This table gives gap between filled and empty levels and defect formation energy for 11 point defects in crystals that contain cadmium. They were computed in VASP at the PBEsol level.

```
crystal	crystal structure	defect	gap between filled and empty levels (eV)	defect formation energy (eV)
ZnCdTe2	R3m	Te interstitial, −3% biaxial strain in the (0001) plane, cell of 29 atoms	0.74	2.1
Cd3Hg3Se5S	P3m1	S-on-Se antisite (site 1 of 5), cell of 36 atoms	0.00	0.0
Cd3TeSeS	P3m1	Cd interstitial, −1.5% biaxial strain in the (0001) plane, cell of 25 atoms	0.00	1.8
MgZnCd2O4	Pm	Mg-on-Zn antisite, cell of 32 atoms	0.62	-2.5
Cd2Sn2Sb3P	C2	Cd vacancy, cell of 31 atoms	0.00	1.5
CdHg3Te4	Pmm2	Cd-on-Hg antisite (site 1 of 4), cell of 32 atoms	0.00	-0.5
Zn3CdO4	P3m1	Cd-on-Zn antisite (site 2 of 3), cell of 32 atoms	0.04	1.1
Al2CdSe4	I-4	Al vacancy (site 1 of 2), cell of 34 atoms	0.29	4.1
CdSn3Pb2Te6	P4/mmm	Te vacancy (next to 4 Cd and 2 Sn), cell of 23 atoms	0.00	2.1
CdSe	Cmc2_1	Cd interstitial, −0.8% biaxial strain in the (11-20) plane, cell of 33 atoms	0.28	1.8
ZnCdHg2Te4	I-4	Cd-on-Zn antisite, cell of 32 atoms	0.02	0.1
```

No clear connection between the gap between filled and empty levels and the defect formation energy appears in these data. The mean defect formation energy is −0.1 eV for the 3 crystals that contain mercury and 1.5 eV for the others. At 4.1 eV, the defect formation energy of the Al vacancy in Al2CdSe4 is the highest in the table. The lowest is that of the Mg-on-Zn antisite in MgZnCd2O4, at −2.5 eV. Only neutral defects are considered. Atoms removed or added are exchanged with the pure elements.